The table lists the minimum direct gap and electron affinity of 6 films that contain nitrogen. We calculate all values with AM05 in SIESTA 5.4.2.

| crystal | crystal structure | film | minimum direct gap (eV) | electron affinity (eV) |
|---|---|---|---|---|
| TiHgN2(11-20) | P3m1 | 3.4 Å | 1.63 | 2.5 |
| YSc2N3(110) | I4/mmm | 4.6 Å | 0.26 | 2.4 |
| ZrNF(110) | half-Heusler | 9.1 Å | 2.92 | 1.8 |
| SrZnNF(100) | P4/nmm | 7.3 Å | 1.16 | 3.1 |
| InN(110) | zinc blende | 12.5 Å | 0.43 | 4.7 |
| AlN(11-20) | wurtzite | 6.3 Å | 2.94 | 3.0 |

With 4.7 eV, InN(110) reaches the largest electron affinity of the set. ZrNF(110) marks the other end with 1.8 eV. In this set, the electron affinity does not follow the minimum direct gap in any evident way.